## Calculated mean nearest-neighbour distance, elastic constant C33 and Poisson's ratio of crystals of two elements

Using SevenNet-0 as implemented in SevenNet, we computed the mean nearest-neighbour distance, elastic constant C33 and Poisson's ratio of 12 crystals of two elements. The table below summarizes these values.

```
crystal          mean nearest-neighbour distance (Å)  C33 (GPa)  Poisson's ratio
GeO2 (rutile)                                   1.90      443.4            0.254
Y2O3 (R-3c)                                     2.25      166.8            0.314
Si9Sn (I-4)                                     2.38      120.5            0.289
Mn5Al2 (R-3m)                                   2.42      247.3            0.307
SiGe3 (P-4m2)                                   2.45       90.2            0.322
CoMo2 (I4/mcm)                                  2.48      267.0            0.424
Ge9Pb (R3m)                                     2.52       58.8            0.392
In3Cu5 (P-6m2)                                  2.56      136.8            0.428
CdS (wurtzite)                                  2.57       83.5            0.380
MgSe (wurtzite)                                 2.60       75.3            0.317
InSb (wurtzite)                                 2.87       62.1            0.346
InBi2 (P6/mmm)                                  3.30       79.1            0.459
```

The Poisson's ratio and the mean nearest-neighbour distance largely move together, so a higher Poisson's ratio mostly comes with a larger mean nearest-neighbour distance. The trend does not hold for CoMo2 and MgSe. Although the Poisson's ratio of CoMo2, 0.424, is higher than that of MgSe, 0.317, its mean nearest-neighbour distance is smaller, at 2.48 Å against 2.60 Å.

Of the entries, 3 crystals contain indium, and their mean Poisson's ratio is 0.411, whereas the remaining crystals average 0.333. Among these crystals, InBi2 has the highest Poisson's ratio at 0.459, while GeO2 has the lowest at 0.254.